### Calculated band gaps of crystals that contain zirconium

For 12 crystals that contain zirconium, band gaps were calculated with rSCAN in Quantum ESPRESSO and are tabulated below. Prior to these runs, each structure was relaxed with r2SCAN. The column of mean atomic mass needs no calculation, since the formula fixes it.

\begin{tabular}{lrrr}
\hline
crystal & structure & mean atomic mass (u) & band gap (eV) \\
\hline
ZrAl & P4/mmm & 59.10 & 0.0 \\
ZrW3Si4 & Cmc2\_1 & 94.39 & 0.0 \\
ZrNbCN & P4/mmm & 52.54 & 0.0 \\
ZrS2 & fluorite & 51.78 & 0.2 \\
Ba2ZrHfS6 & P2\_1/c & 73.67 & 1.4 \\
BaZrS3 & Pnma & 64.95 & 1.4 \\
KZr2AlO6 & Pmmm & 34.45 & 2.6 \\
Sr2ZrTiO6 & Fm-3m & 41.03 & 3.0 \\
ZrHf2TiO8 & Cm & 52.01 & 3.4 \\
ZrHfTi2O8 & P2 & 41.12 & 3.6 \\
ZrSiO4 & P4/nbm & 30.55 & 3.9 \\
Zr3HfO8 & C2/m & 48.35 & 3.9 \\
\hline
\end{tabular}

A larger band gap mostly goes with a lower mean atomic mass. This does not hold for Ba2ZrHfS6 and ZrNbCN. Although Ba2ZrHfS6 has the larger band gap (1.4 eV against 0.0 eV), its mean atomic mass of 73.67 u is higher than the 52.54 u of ZrNbCN. Averaged over the 6 crystals that contain oxygen, the band gap is 3.4 eV. For the rest it is 0.5 eV.